**Table: density, Young's modulus, bulk modulus and volume per atom for crystals that contain tantalum**

This table holds the density, Young's modulus, bulk modulus and volume per atom for 12 crystals that contain tantalum. None of it is measured: the numbers were computed with MACE-MPA-0, using MACE 0.3.16.

| crystal | density (g/cm³) | Young's modulus (GPa) | bulk modulus (GPa) | volume per atom (Å³) |
|---|---|---|---|---|
| TaPd5 (F-43m) | 12.10 | 180.6 | 193.4 | 16.303 |
| Ta4Al7Co (Imm2) | 8.62 | 160.9 | 157.9 | 15.595 |
| TaVN2 (Amm2) | 10.89 | 326.8 | 297.7 | 9.906 |
| LaY5Ta2O14 (C2/m) | 6.41 | 145.7 | 128.0 | 13.768 |
| HfTa3O8 (I4/mmm) | 11.14 | 206.6 | 300.2 | 10.553 |
| Ta5NbCN2 (P1) | 13.91 | 289.4 | 286.9 | 13.769 |
| Li4TaV2BiO12 (R3) | 5.58 | 124.8 | 95.1 | 10.594 |
| TaSbO5 (Amm2) | 6.38 | 206.2 | 182.6 | 14.237 |
| Ta3NbC4 (P-6m2) | 10.83 | 218.3 | 297.8 | 13.109 |
| HfTa2NbN4 (P-6m2) | 13.06 | 430.4 | 331.9 | 10.957 |
| Sr2ScTaO6 (Amm2) | 5.99 | 175.7 | 132.9 | 13.774 |
| TaAg (Cmmm) | 13.67 | 84.5 | 132.8 | 17.539 |

No crystal in the table has a Young's modulus above that of HfTa2NbN4 (430.4 GPa) or below that of TaAg (84.5 GPa). If you sort by bulk modulus, you will see the Young's modulus climb along with it for most of the crystals, though not for every one. Take HfTa3O8 (bulk modulus 300.2 GPa, Young's modulus 206.6 GPa) and TaVN2 (bulk modulus 297.7 GPa, Young's modulus 326.8 GPa). The first has the higher bulk modulus, but its Young's modulus is lower, which goes against the trend. Split the table in two: the 3 crystals that contain nitrogen average 348.9 GPa in Young's modulus, and the rest average 167.0 GPa. Not every crystal listed here need exist outside the calculation. Calculations of this kind do not show whether they can all be made, and some exist only on paper.